## Computed maximum atomic spin moment and mean nearest-neighbour distance for films with (001) faces that contain cobalt

The table lists 11 films with (001) faces that contain cobalt with their maximum atomic spin moment and mean nearest-neighbour distance. All values come from PBEsol calculations run in Quantum ESPRESSO 7.5.

| crystal | crystal structure | film | max. spin moment of an atom (μB) | mean nearest-neighbour distance (Å) |
|---|---|---|---|---|
| MnCo2O3(001) | – | 12 Å, Mn at the surface | 3.709 | 2.0823 |
| AlCo2Ru2(001) | – | 7 Å, Co at the surface | 2.110 | 2.5110 |
| FeCoMoB4(001) | – | 12 Å, Fe at the surface | 1.516 | 1.9316 |
| Co2NiCu2(001) | Immm | 6.2 Å | 1.869 | 2.3938 |
| CoO(001) | rock salt | 4.2 Å | 2.429 | 1.9937 |
| MnFe2Co2(001) | C2/m | 8.9 Å | 2.659 | 2.3672 |
| Co(001) | – | 10 Å, Co at the surface | 1.879 | 2.4185 |
| Mn2CoO3(001) | Immm | 8.9 Å | 3.773 | 2.0668 |
| CoCuAg(001) | – | 11 Å, Ag at the surface | 1.728 | 2.4493 |
| FeCo5(001) | P2/m | 18.1 Å | 2.512 | 2.4318 |
| AlCo(001) | P2_13 | 9.1 Å | 0.936 | 2.3606 |

For these crystals, the maximum atomic spin moment and the mean nearest-neighbour distance show no clear link. In the table, AlCo2Ru2(001) has the largest mean nearest-neighbour distance. That value is 2.5110 Å. At the other end sits FeCoMoB4(001), with 1.9316 Å.